Calculated formation energy, mean nearest-neighbour distance and density for crystals that contain chromium

VASP calculations at the PBE level gave the formation energy, mean nearest-neighbour distance and density of the 11 crystals that contain chromium listed here.

```
crystal     structure  formation energy (eV/atom)  mean nearest-neighbour distance (Å)  density (g/cm³)
VCrO4            Cmcm                     −2.2121                                1.765              3.9
SrCaCr2Bi4       P4mm                     −0.1799                                3.119              7.5
Sr3CrN3        P6_3/m                     −0.8433                                2.136              4.3
CrP         rock salt                     −0.1915                                2.446              4.7
Ti2Cr2AlN3     P6_3mc                     −0.9283                                2.133              5.1
CrNi6Mo        P2_1/m                     −0.0471                                2.479              9.0
Cr3GaB4          Pmmm                     −0.3358                                1.963              6.3
Cr2AlB2          Cmmm                     −0.4669                                2.024              5.4
Mn2CrCo          Pmm2                      0.0511                                2.462              8.5
MnCrC2O6          R-3                     −1.4138                                1.478              3.7
CrMoB4           R-3m                     −0.4246                                1.898              6.2
```

The mean nearest-neighbour distance is largest for SrCaCr2Bi4 (3.119 Å) and smallest for MnCrC2O6 (1.478 Å). Where the mean nearest-neighbour distance is larger, the formation energy is mostly higher as well. Sr3CrN3 runs against this: its mean nearest-neighbour distance is larger than that of Cr3GaB4 (2.136 Å against 1.963 Å), but its formation energy is lower (−0.8433 eV/atom against −0.3358 eV/atom). Another pair runs against the tendency: Ti2Cr2AlN3 has the larger mean nearest-neighbour distance (2.133 Å, against 1.898 Å for CrMoB4) but the lower formation energy (−0.9283 eV/atom, against −0.4246 eV/atom). The densities are probably slightly low, since PBE usually gives slightly larger volumes than measured. Whether every crystal listed can be made is not settled by these calculations. Some are known only on paper.